**Crystals of space group P3m1 that contain nitrogen: calculated minimum direct gaps**

The following table gives calculated minimum direct gaps for 8 crystals of space group P3m1 that contain nitrogen. The calculations used LDA and were carried out in ABINIT. Keep in mind that the geometries come from an earlier relaxation with r2SCAN. Note for newcomers: the mean atomic mass column comes from the chemical formula, not from the calculations.

```
crystal     minimum direct gap (eV)  mean atomic mass (u)
AlBN2                           4.5                    16
GaAlN2                          2.9                    31
ScGa2BN4                        2.5                    31
ScBN2                           1.9                    21
YGa2BN4                         1.8                    37
YSc3In4N8                       1.1                    50
Ga2InBN4                        1.0                    40
Sc3GaIn4N8                      0.9                    48
```

Of the crystals listed, AlBN2 has the largest minimum direct gap (4.5 eV) and Sc3GaIn4N8 has the smallest minimum direct gap (0.9 eV). In most rows, a larger minimum direct gap is paired with a lower mean atomic mass. Treat this as a tendency, not a rule. GaAlN2 and ScBN2 go against this tendency. The minimum direct gap of GaAlN2 (2.9 eV) is larger than that of ScBN2 (1.9 eV), yet its mean atomic mass (31 u) is higher than the mean atomic mass of ScBN2 (21 u). Averaged over the 3 crystals that contain indium, the minimum direct gap is 1.0 eV, compared with 2.7 eV for the remaining crystals.

The calculations cover structures regardless of whether they can be made. Some of these crystals exist only on paper.